**Arsenic-doped crystals: gap between filled and empty levels and maximum atomic spin moment**

We calculated the gap between filled and empty levels and maximum atomic spin moment of 10 arsenic-doped crystals with PBE, using VASP, and collected the results in the table below.

| crystal | crystal structure | defect | gap between filled and empty levels (eV) | max. spin moment of an atom (μB) |
|---|---|---|---|---|
| MgCd2S3 | I-4m2 | As-doped, cell of 30 atoms | 0.000 | 0.234 |
| MgCdS2 | R3m | As-doped, cell of 28 atoms | 0.000 | 0.233 |
| Bi4Te3S3 | – | As-doped, sheet, cell of 20 atoms | 0.000 | 0.163 |
| HfSiC2 | P3m1 | As-doped, cell of 32 atoms | 0.000 | 0.128 |
| C | – | As-doped, sheet, cell of 32 atoms | 0.029 | 0.085 |
| MgTe | Cmc2_1 | As-doped, +1.5% biaxial strain in the (10-10) plane, cell of 32 atoms | 0.086 | 0.246 |
| Al2TeSe | – | As-doped, sheet, cell of 36 atoms | 0.213 | 0.216 |
| MgZnSeS | Pmm2 | As-doped, cell of 32 atoms | 0.410 | 0.300 |
| Hf2TiSnO8 | P2 | As-doped, cell of 48 atoms | 0.612 | 0.282 |
| LiGaS2 | I-42d | As-doped, cell of 32 atoms | 0.636 | 0.355 |

There is a tendency for a larger gap between filled and empty levels to come with a larger maximum atomic spin moment, with some exceptions. For As-doped C against As-doped MgCd2S3 it works the other way: the larger gap between filled and empty levels belongs to As-doped C (0.029 eV against 0.000 eV), but the maximum atomic spin moment of As-doped C is smaller (0.085 μB against 0.234 μB).